We look at 6 crystals that contain gallium in this table. The band gaps were calculated with SCAN+rVV10, using VASP 6.6.1. We did not relax the structures with the same method. That step was done with HSE06. The mean atomic mass is listed for comparison. It is worked out from the formula alone.

```
crystal            mean atomic mass (u)  band gap (eV)
GaCd2AuS4 (I-42m)                    77           0.62
GaCd2AgS4 (I-42m)                    66           1.32
GaCd2CuS4 (I-42m)                    61           0.87
AgGaS2 (I-42d)                       60           1.43
TaGaO4 (P2/c)                        52           4.02
Al2Ga3SbP4 (R3m)                     51           0.18
```

TaGaO4 has the largest band gap in the table, at 4.02 eV. Al2Ga3SbP4 has the smallest band gap, at 0.18 eV. Sort the crystals by the band gap, and the mean atomic mass shows no clear pattern. Going down a group gives the series GaCd2CuS4 0.87 eV, GaCd2AgS4 1.32 eV, GaCd2AuS4 0.62 eV. The band gap changes direction along the way.

One caution: whether all of these crystals can actually be made is not something these calculations show. Some exist only on paper.